Using PBEsol as implemented in the unnamed plane-wave code, we computed the maximum atomic spin moment and substitution energy of 10 point defects in crystals that contain antimony, and the table shows them side by side.

| crystal | crystal structure | defect | max. spin moment of an atom (μB) | substitution energy (eV) |
|---|---|---|---|---|
| MgSb2O6 | P4_2/mnm | N-doped, cell of 36 atoms | 0.6 | 4.64 |
| Al4SbP3 | R3m | Fe-doped, cell of 32 atoms | 2.9 | 1.99 |
| SbS2 | – | Bi-doped, sheet, cell of 30 atoms | 0.2 | 1.61 |
| K5CuSb2 | R-3m | Sn-doped, +1.2% biaxial strain in the (0001) plane, cell of 32 atoms | 0.1 | 1.40 |
| GaAlSb2 | I-42d | Ti-doped, cell of 40 atoms | 0.8 | 1.22 |
| CoSbS | Pmn2_1 | Mn-doped, cell of 24 atoms | 1.3 | 0.41 |
| MnRu2Sb | Heusler | Cr-doped, cell of 32 atoms | 3.5 | 0.32 |
| FeSb3 | Im-3 | Ag-doped, cell of 32 atoms | 0.9 | 0.20 |
| Bi4Sb2Te9 | – | Ti-doped, sheet, cell of 30 atoms | 0.7 | -0.93 |
| Sb3AsTe2Se3S | Cm | Ti-doped, cell of 30 atoms | 0.6 | -1.45 |

Sn-doped K5CuSb2 has the smallest maximum atomic spin moment in the set, 0.1 μB, while that of Cr-doped MnRu2Sb is the largest, at 3.5 μB. In this table, substitution energy and maximum atomic spin moment show no clear relation.

These are neutral defects. Their energies are calculated for atoms exchanged with the pure elements.